**Calculated outward shift of the neighbours, maximum shift of a host atom and defect formation energy of point defects in crystals that contain tin**

Below, 6 point defects in crystals that contain tin are listed together with their outward shift of the neighbours, maximum shift of a host atom and defect formation energy, which were obtained from LDA calculations in VASP 6.6.1.

```
crystal    crystal structure                                       defect  mean outward shift of neighbours (Å)  max. shift of a host atom (Å)  defect formation energy (eV)
Ge3Sn                   P3m1  Ge vacancy (next to 4 Ge), cell of 35 atoms                                -0.578                           2.00                         1.046
Si3Ge4Sn               P-43m                 Ge vacancy, cell of 31 atoms                                -0.432                           1.48                         2.107
HfGeSn2O8               Cmm2    O vacancy (site 1 of 4), cell of 23 atoms                                -0.146                           0.61                         4.554
SrAg2Sn2              I4/mmm          Sr-on-Sn antisite, cell of 25 atoms                                 0.362                           0.60                         0.919
Cs2SnCl6               Fm-3m                 Cl vacancy, cell of 35 atoms                                 0.078                           0.12                         2.519
HfPdSn          half-Heusler          Pd-on-Sn antisite, cell of 24 atoms                                 0.052                           0.05                         2.362
```

Where the maximum shift of a host atom is larger, the outward shift of the neighbours is mostly smaller. This tendency is not followed by the Sr-on-Sn antisite in SrAg2Sn2 and the Pd-on-Sn antisite in HfPdSn. Although the Sr-on-Sn antisite in SrAg2Sn2 has the larger maximum shift of a host atom (0.60 Å, compared with 0.05 Å for the Pd-on-Sn antisite in HfPdSn), its outward shift of the neighbours of 0.362 Å is larger than the 0.052 Å of the Pd-on-Sn antisite in HfPdSn. The maximum shift of a host atom ranges from 0.05 Å for the Pd-on-Sn antisite in HfPdSn to 2.00 Å for the Ge vacancy in Ge3Sn. The maximum shift of a host atom of the O vacancy in HfGeSn2O8, 0.61 Å, is close to that of the Sr-on-Sn antisite in SrAg2Sn2, 0.60 Å. The outward shift of the neighbours, however, is -0.146 Å for the O vacancy in HfGeSn2O8 and 0.362 Å for the Sr-on-Sn antisite in SrAg2Sn2. A mean maximum shift of a host atom of 1.36 Å is found for the 3 crystals that contain germanium, compared with 0.26 Å for the rest. Only neutral defects are treated, and the energies are stated for exchange of atoms with the pure elements.